Defect formation energy and density of states near the Fermi level, calculated with PBE in VASP 6.6.1, for 15 point defects in crystals that contain niobium. Values are below.

| crystal | crystal structure | defect | defect formation energy (eV) | DOS within 0.4 eV of the Fermi level (states/eV per atom) |
|---|---|---|---|---|
| Nb6AlSb | Pm-3 | Nb-on-Sb antisite, cell of 32 atoms | 0.683 | 1.05 |
| TaNbC | P3m1 | Ta-on-Nb antisite, cell of 27 atoms | -0.131 | 0.37 |
| Nb5Si3 | P6_3/mcm | Si vacancy, cell of 31 atoms | 2.187 | 0.74 |
| NbW2CN2 | P3m1 | C-on-N antisite (next to 3 Nb and 3 W), cell of 24 atoms | 0.159 | 0.23 |
| Nb2InC | P6_3/mmc | In vacancy, cell of 31 atoms | 2.009 | 0.48 |
| TaNbVN3 | Amm2 | V-on-Nb antisite, cell of 30 atoms | 0.130 | 0.17 |
| Ti2NbAl5 | Pmm2 | Al vacancy (site 3 of 5), −3% biaxial strain in the (100) plane, cell of 31 atoms | 1.596 | 0.60 |
| Nb | bcc | N interstitial, cell of 33 atoms | -2.559 | 1.18 |
| HfNbN2 | P-6m2 | Hf vacancy, cell of 35 atoms | 1.336 | 0.29 |
| TaNbAl6 | P4/mmm | Al vacancy (next to 8 Al, 2 Nb and 2 Ta), cell of 31 atoms | 2.576 | 0.32 |
| HfNbAlC | P-3m1 | Al vacancy, cell of 31 atoms | 3.142 | 0.46 |
| HfTaNbC3 | I4mm | Hf-on-Nb antisite, cell of 30 atoms | -0.924 | 0.30 |
| TiNb2MoN4 | P-6m2 | N vacancy (next to 3 Mo and 3 Nb), cell of 31 atoms | 2.529 | 0.54 |
| TiTa2NbC4 | R3m | Nb-on-Ta antisite (site 2 of 2), cell of 32 atoms | 0.089 | 0.33 |
| Ti2TaNbC4 | P2/m | Nb vacancy, cell of 31 atoms | 5.935 | 0.28 |

The defect formation energy of the Nb vacancy in Ti2TaNbC4 is the highest here, 5.935 eV. That of the N interstitial in Nb is the lowest, -2.559 eV. Sorting by defect formation energy says little about density of states near the Fermi level here. 4 crystals contain titanium. Their mean defect formation energy is 2.537 eV. The others average 0.783 eV.

Defect energies are for atoms exchanged with the pure elements. The defects carry no charge.